# Crystals of 5 elements: band gap and volume per atom

This table summarizes calculated values of band gap and volume per atom for 10 crystals of 5 elements. Each value comes from PBEsol, as implemented in VASP.

| crystal | structure | band gap (eV) | volume per atom (Å³) |
|---|---|---|---|
| Sr3Ca3ZnAu2Hg | Amm2 | 0.0 | 29.97 |
| ZrHfW2N4O4 | Cm | 1.1 | 13.76 |
| Na3Al2AgB2S8 | C2 | 2.5 | 18.84 |
| In6Ni2CuAg3Au3 | R3 | 0.0 | 18.75 |
| La2Sc8AlInN12 | C2/m | 0.5 | 12.32 |
| ZnCuAgSnTe4 | I-4 | 0.0 | 29.56 |
| SrHfTiPbO6 | I-4 | 2.5 | 12.73 |
| RbTiCuPN | Pmm2 | 0.4 | 20.00 |
| TiZnCu2Se2S2 | Fmm2 | 0.4 | 19.84 |
| Mg5ZnHg4Te6S4 | Pm | 0.0 | 29.22 |

On the whole, the band gap is smaller where the volume per atom is larger, although the trend is not strict. Not every pair follows this pattern. Although RbTiCuPN has a larger volume per atom than In6Ni2CuAg3Au3, 20.00 Å³ versus 18.75 Å³, its band gap of 0.4 eV is larger than that of In6Ni2CuAg3Au3, which is 0.0 eV. A second exception concerns Na3Al2AgB2S8 and La2Sc8AlInN12. Although Na3Al2AgB2S8 has the larger volume per atom (18.84 Å³ against 12.32 Å³), its band gap is larger than that of La2Sc8AlInN12 (2.5 eV against 0.5 eV). With volumes per atom of 18.84 Å³ and 18.75 Å³, Na3Al2AgB2S8 and In6Ni2CuAg3Au3 are almost alike in this respect, but their band gaps, 2.5 eV and 0.0 eV, are clearly apart.